# A table of distance to the site's neighbours, substitution energy and change in volume per atom for lanthanum-doped crystals

We calculated the distance to the site's neighbours, substitution energy and change in volume per atom of 14 lanthanum-doped crystals with r2SCAN, using VASP. The table shows the results.

| crystal | crystal structure | defect | mean distance to neighbours (Å) | substitution energy (eV) | change in volume (%) |
|---|---|---|---|---|---|
| Ba3Si4 | P4_2/mnm | La-doped, cell of 28 atoms | 3.26 | −0.5 | −2.858 |
| W | bcc | La-doped, cell of 32 atoms | 2.80 | 4.5 | 1.618 |
| ThWB4 | Cmmm | La-doped, cell of 24 atoms | 2.93 | 0.4 | 0.372 |
| Sr5Mg | R32 | La-doped, cell of 24 atoms | 3.99 | 0.4 | −1.950 |
| Sr3AlO4F | I4/mcm | La-doped, cell of 36 atoms | 2.82 | 1.9 | 0.651 |
| SrPd5 | P6/mmm | La-doped, cell of 36 atoms | 3.34 | −1.4 | −0.129 |
| SrPd2As2 | I4/mmm | La-doped, cell of 25 atoms | 3.35 | −0.7 | −0.321 |
| SrB6 | Pm-3m | La-doped, cell of 56 atoms | 3.07 | −1.0 | −0.490 |
| BaAlSi | P-6m2 | La-doped, cell of 24 atoms | 3.48 | −0.4 | −2.489 |
| BaAu5 | P6/mmm | La-doped, cell of 36 atoms | 3.53 | 0.1 | −0.936 |
| YB6 | Pm-3m | La-doped, cell of 56 atoms | 3.02 | −1.1 | 0.593 |
| YGa3 | Cu3Au type | La-doped, cell of 32 atoms | 3.07 | 0.4 | 1.892 |
| SrSi2 | P4_132 | La-doped, cell of 48 atoms | 3.26 | −0.1 | −0.238 |
| YB2C2 | P4/mbm | La-doped, cell of 40 atoms | 2.78 | 0.3 | 1.864 |

The change in volume per atom and the distance to the site's neighbours tend to move in opposite directions: a larger change in volume per atom usually goes with a smaller distance to the site's neighbours. La-doped SrPd5 goes against this tendency: its change in volume per atom is larger than that of La-doped SrB6 (−0.129 % against −0.490 %), yet its distance to the site's neighbours is larger (3.34 Å against 3.07 Å). The 4 crystals that contain boron have a mean distance to the site's neighbours of 2.95 Å, while the others have one of 3.29 Å. The distance to the site's neighbours of La-doped Sr5Mg, 3.99 Å, is the largest value in the table, and that of La-doped YB2C2, 2.78 Å, is the smallest.